The formation energy, lattice parameter c and density in this table come from PET-MAD-S 1.6 calculations in UPET and cover 8 crystals of space group P6_3/mmc that contain rhenium. The mean atomic mass is not a calculated result. It follows from the formula.

<table>
<tr><th>crystal</th><th>mean atomic mass (u)</th><th>formation energy (eV/atom)</th><th>c (Å)</th><th>density (g/cm³)</th></tr>
<tr><td>MgReN2</td><td>59.6</td><td>-0.548</td><td>10.55</td><td>10.454</td></tr>
<tr><td>HfRe2</td><td>183.6</td><td>-0.448</td><td>8.63</td><td>17.975</td></tr>
<tr><td>ZrRe2</td><td>154.5</td><td>-0.409</td><td>8.79</td><td>14.657</td></tr>
<tr><td>ScRe2</td><td>139.1</td><td>-0.405</td><td>8.59</td><td>13.553</td></tr>
<tr><td>YRe2</td><td>153.8</td><td>-0.246</td><td>8.87</td><td>13.559</td></tr>
<tr><td>BeReN2</td><td>55.8</td><td>-0.237</td><td>9.85</td><td>11.328</td></tr>
<tr><td>Re2C</td><td>128.1</td><td>-0.120</td><td>9.84</td><td>18.406</td></tr>
<tr><td>Re2N</td><td>128.8</td><td>-0.061</td><td>9.82</td><td>18.805</td></tr>
</table>

The largest lattice parameter c in the table belongs to MgReN2 (10.55 Å), the smallest to ScRe2 (8.59 Å). I see a general tendency for a higher mean atomic mass to go with a smaller lattice parameter c. ZrRe2 does not fit the trend. Compared with ScRe2, its mean atomic mass is higher (154.5 u against 139.1 u), while its lattice parameter c is larger (8.79 Å against 8.59 Å). Mean lattice parameter c: 10.07 Å for the 3 crystals that contain nitrogen, 8.94 Å for all others.